For 15 crystals of four elements, band gap and effective electron mass were calculated with mTASK in VASP and are tabulated below. The calculations use structures previously relaxed with HSE06. The mean atomic mass requires no calculation beyond the formula.

| crystal | mean atomic mass (u) | band gap (eV) | electron mass (mₑ) |
|---|---|---|---|
| SrZrAl2O6 (R32) | 32.88 | 4.787 | 1.42 |
| ZnAlPS (R3m) | 38.85 | 3.658 | 0.37 |
| ZrAl2PbO6 (R32) | 44.84 | 3.161 | 1.34 |
| Cs3RbPb4Br12 (Im-3m) | 113.59 | 3.160 | 0.25 |
| CsRb3Pb4Br12 (Im-3m) | 108.85 | 3.145 | 0.25 |
| ZnCdSn2O6 (R3) | 51.12 | 2.569 | 0.23 |
| MgGeAsP (I2_12_12_1) | 50.71 | 2.308 | 0.46 |
| AlCd2AgTe4 (I-42m) | 108.76 | 2.289 | 0.17 |
| Cd2Si2AsP3 (C2) | 56.10 | 2.283 | 0.35 |
| Mg2SiSnAs4 (I-4) | 61.89 | 2.246 | 0.49 |
| NaAlHg2S4 (I-42m) | 72.42 | 2.178 | 0.23 |
| Mg2CdHg2Te5 (C222) | 120.02 | 1.641 | 0.15 |
| Sc4AlInN6 (Cmmm) | 33.81 | 1.318 | 0.34 |
| AlAuHg2S4 (I-42m) | 94.17 | 0.976 | 0.16 |
| AlAgHg2Te4 (I-42m) | 130.80 | 0.936 | 0.09 |

The band gap ranges from 0.936 eV for AlAgHg2Te4 to 4.787 eV for SrZrAl2O6. A larger band gap tends to go with a larger effective electron mass.

Compared with Mg2SiSnAs4, Cs3RbPb4Br12 has a larger band gap, 3.160 eV against 2.246 eV, but a smaller effective electron mass, 0.25 mₑ against 0.49 mₑ. Crystals that contain mercury (4 in total) average 1.433 eV in band gap, the others 2.811 eV.